This table holds mean nearest-neighbour distance, density and formation energy of 13 crystals of space group Cmcm, all worked out by calculation in the unnamed plane-wave code with PBEsol.

| crystal | mean nearest-neighbour distance (Å) | density (g/cm³) | formation energy (eV/atom) |
|---|---|---|---|
| Na9Sn4 | 3.1201 | 3.14 | -0.20 |
| Cs2PbSe3 | 2.9823 | 5.11 | -0.71 |
| Na9Ga4 | 2.9044 | 2.40 | 0.01 |
| MgZn3Ag2 | 2.6084 | 7.67 | -0.02 |
| MgAl2Cu | 2.5197 | 3.64 | -0.19 |
| Cs2PbO3 | 2.3797 | 6.53 | -1.26 |
| Rb2PbO3 | 2.3156 | 5.84 | -1.24 |
| K2PbO3 | 2.2566 | 4.94 | -1.25 |
| SrNiS2O | 2.2018 | 4.55 | -1.19 |
| NbC | 2.1719 | 7.26 | -0.26 |
| BaNiO2 | 2.0700 | 6.20 | -1.88 |
| Ga2O3 | 1.9583 | 6.73 | -1.68 |
| MgTi2O5 | 1.8850 | 3.68 | -3.08 |

As a rule, though with exceptions, a crystal with a larger mean nearest-neighbour distance here also has a higher formation energy. Cs2PbO3 goes against this. Its mean nearest-neighbour distance is larger than that of NbC (2.3797 Å against 2.1719 Å), yet its formation energy is lower (-1.26 eV/atom against -0.26 eV/atom).